Below are 7 point defects in crystals that contain germanium with their gap between filled and empty levels and maximum atomic spin moment. Every value comes from a PBEsol calculation in CP2K. Before these calculations, all structures were relaxed with a different method, r2SCAN.

```
crystal     crystal structure                        defect  gap between filled and empty levels (eV)  max. spin moment of an atom (μB)
RuGe                CsCl type    Pt-doped, cell of 32 atoms                                      0.00                              0.00
SiGeN2O                    Cm    Al-doped, cell of 35 atoms                                      0.00                              0.26
ZnCdSiGeO6                 R3    Cu-doped, cell of 40 atoms                                      0.00                              0.65
GeO2                 P4_2/mnm    Rh-doped, cell of 48 atoms                                      0.10                              0.56
HfGeO4                 I4_1/a  Ge vacancy, cell of 23 atoms                                      0.41                              0.78
Al2SiGeO7                  Cm    Sb-doped, cell of 44 atoms                                      0.62                              0.56
SiGeO4                 C222_1     P-doped, cell of 24 atoms                                      1.18                              0.93
```

In general, the maximum atomic spin moment is larger where the gap between filled and empty levels is larger, though not in every case. Rh-doped GeO2 and Cu-doped ZnCdSiGeO6 go against the tendency. With 0.10 eV against 0.00 eV, the gap between filled and empty levels of Rh-doped GeO2 is larger, while its maximum atomic spin moment, 0.56 μB, is smaller than that of Cu-doped ZnCdSiGeO6, 0.65 μB.